# Results for crystals of space group Pm, minimum optical phonon frequency, Young's modulus and formation energy

Calculated minimum optical phonon frequency, Young's modulus and formation energy are given for 19 crystals of space group Pm. The calculations were done with PET-OMat-S in UPET. The mean atomic mass was not calculated here. It is given by the chemical formula alone.

```
crystal       min. optical phonon at Γ (cm⁻¹)  mean atomic mass (u)  Young's modulus (GPa)  formation energy (eV/atom)
Au3Pd3Sn2                               25.63                143.45                  46.95                     -0.2934
ZrNiPt2Ge4                              55.09                103.82                  66.30                     -0.4093
AlGa5Sb6                                43.51                 92.18                  74.05                     -0.1416
Ga4SbAs2N                               56.09                 70.56                  92.44                     -0.1251
Pd8Si3Ge                                59.50                 84.02                 105.84                     -0.6502
HfGe5N8                                 61.34                 46.69                 112.91                     -0.2944
Fe4CoPd                                 57.52                 64.79                 118.88                      0.0277
YAlIn2N4                                88.89                 50.19                 135.35                     -0.6201
YScAl2N4                               127.45                 30.48                 136.03                     -1.3790
Ti2IrRuSi4                              77.76                 62.67                 137.56                     -0.5088
Ti2VNiSi4                              122.05                 39.71                 151.39                     -0.4502
CoNi4Pt3Si8                             77.18                 68.98                 175.52                     -0.5441
Ni5Ir3Si6Ge2                            67.59                 73.99                 180.83                     -0.4820
TiTaSiGe                               100.28                 82.38                 193.91                     -0.4578
FeCo6Ni                                100.04                 58.52                 226.80                      0.0118
Ta2WMoP4                               113.70                 95.70                 228.46                     -0.6225
NiRu3Si3Ge                             116.99                 64.85                 239.96                     -0.4614
CrMo3CN3                               190.46                 49.23                 460.82                     -0.4101
Nb2W3C2N3                              156.29                 80.34                 573.30                     -0.5676
```

- At the top of the range in Young's modulus stands Nb2W3C2N3, with 573.30 GPa. At the bottom stands Au3Pd3Sn2, with 46.95 GPa.
- In most cases, a higher minimum optical phonon frequency goes with a higher Young's modulus. Exceptions may occur.
- One exception is YScAl2N4 compared with FeCo6Ni: YScAl2N4 has the higher minimum optical phonon frequency of the two (127.45 cm⁻¹ against 100.04 cm⁻¹), yet its Young's modulus is lower (136.03 GPa against 226.80 GPa).

Calculations of this kind do not show whether all of these crystals can be made. Some of them exist only on paper.